# A computational survey of distance to the site's neighbours and substitution energy in palladium-doped crystals

We report the distance to the site's neighbours and substitution energy of 11 palladium-doped crystals, calculated at the PBE level with VASP.

| crystal | crystal structure | defect | mean distance to neighbours (Å) | substitution energy (eV) |
|---|---|---|---|---|
| Pt | fcc | Pd-doped, cell of 27 atoms | 2.799 | −0.105 |
| Al6CuAg | Pmmm | Pd-doped, cell of 32 atoms | 2.778 | −1.280 |
| Cu2Sb | P4/nmm | Pd-doped, cell of 24 atoms | 2.767 | −0.768 |
| Ir | fcc | Pd-doped, cell of 27 atoms | 2.760 | 0.488 |
| Al5CuWMo | P4/mmm | Pd-doped, cell of 32 atoms | 2.741 | 0.118 |
| SrCu2Sb2 | Cmme | Pd-doped, cell of 30 atoms | 2.724 | −0.804 |
| AlNi | R-3m | Pd-doped, +1.6% biaxial strain in the (0001) plane, cell of 32 atoms | 2.695 | −0.535 |
| HfNi2 | cubic Laves | Pd-doped, cell of 24 atoms | 2.529 | −0.011 |
| ZrPtSi | Pnma | Pd-doped, cell of 24 atoms | 2.519 | 0.449 |
| CoSi2 | fluorite | Pd-doped, cell of 24 atoms | 2.466 | 0.737 |
| TiO2 | Pnma | Pd-doped, cell of 24 atoms | 1.965 | 10.059 |

The substitution energy is highest for Pd-doped TiO2, at 10.059 eV, and lowest for Pd-doped Al6CuAg, at −1.280 eV. The substitution energy and the distance to the site's neighbours broadly move in opposite directions: where the former is higher, the latter is usually smaller. One exception is Pd-doped Pt relative to Pd-doped SrCu2Sb2. The substitution energy is −0.105 eV for Pd-doped Pt and −0.804 eV for Pd-doped SrCu2Sb2, but the distance to the site's neighbours of Pd-doped Pt, 2.799 Å, is larger than the 2.724 Å of Pd-doped SrCu2Sb2.

Only neutral defects are considered, and their energies correspond to atoms being exchanged with the pure elements.